Calculated densities of states near the Fermi level of crystals that contain germanium

In this example, 6 crystals that contain germanium are compared. Their densities of states near the Fermi level were calculated with LDA, using CP2K. The structures were not relaxed in these calculations. They had already been relaxed with r2SCAN+rVV10. Unlike the other values, the mean atomic mass is not a calculated result. It is taken from the formula.

```
crystal       structure  mean atomic mass (u)  DOS within 0.2 eV of the Fermi level (states/eV per atom)
Ge2C3               R3m                  36.3                                                       0.13
Mg2Ge2Te3Se3         Cm                  81.4                                                       0.16
Cd3GeO4              Cm                  59.2                                                       0.18
GeC                P3m1                  42.3                                                       0.19
Ga2Ge2Te5         P-3m1                 102.5                                                       0.36
MnGeTe3             R-3                 102.1                                                       0.49
```

The density of states near the Fermi level ranges from 0.13 states/eV per atom for Ge2C3 to 0.49 states/eV per atom for MnGeTe3. When the crystals are compared in pairs, the one with the higher density of states near the Fermi level usually also has the higher mean atomic mass.

Not all crystals follow the trend, as GeC and Mg2Ge2Te3Se3 show. The density of states near the Fermi level is higher for GeC (0.19 states/eV per atom versus 0.16 states/eV per atom), but the mean atomic mass of GeC, 42.3 u, is lower than that of Mg2Ge2Te3Se3, 81.4 u. The table can be split into the 3 crystals that contain tellurium and the rest. The mean density of states near the Fermi level is 0.34 states/eV per atom for the first group and 0.17 states/eV per atom for the second.